Calculated density of states near the Fermi level and work function for films with (110) faces

With PBE in CP2K, the density of states near the Fermi level and work function were calculated for 9 films with (110) faces. The results are listed in the table. For the structures, an earlier relaxation with PBEsol was used.

```
crystal       crystal structure                    film  DOS within 0.2 eV of the Fermi level (states/eV per atom)  work function (eV)
LuSe(110)             rock salt                   3.9 Å                                                      0.981               2.963
ScVSi4(110)                F222                   6.2 Å                                                      0.688               3.968
CoSi2(110)             fluorite                   7.5 Å                                                      0.644               4.990
HfCo2Si(110)             P4/mmm                   7.9 Å                                                      0.636               3.911
AlNi(110)                     –  8 Å, Al at the surface                                                      0.532               4.843
Li(110)                     bcc                   9.7 Å                                                      0.511               3.248
ZrTi2N3(110)             I4/mmm                   8.7 Å                                                      0.481               2.471
WSi2(110)                     –  11 Å, W at the surface                                                      0.464               4.335
MgAg(110)             CsCl type                   9.3 Å                                                      0.314               3.986
```

At the top of the range in density of states near the Fermi level stands LuSe(110), with 0.981 states/eV per atom. At the bottom stands MgAg(110), with 0.314 states/eV per atom. Between density of states near the Fermi level and work function, no clear connection appears in this table. Compare CoSi2(110) and HfCo2Si(110). Their density of states near the Fermi level is close (0.644 states/eV per atom, 0.636 states/eV per atom). Their work function clearly differs (4.990 eV, 3.911 eV).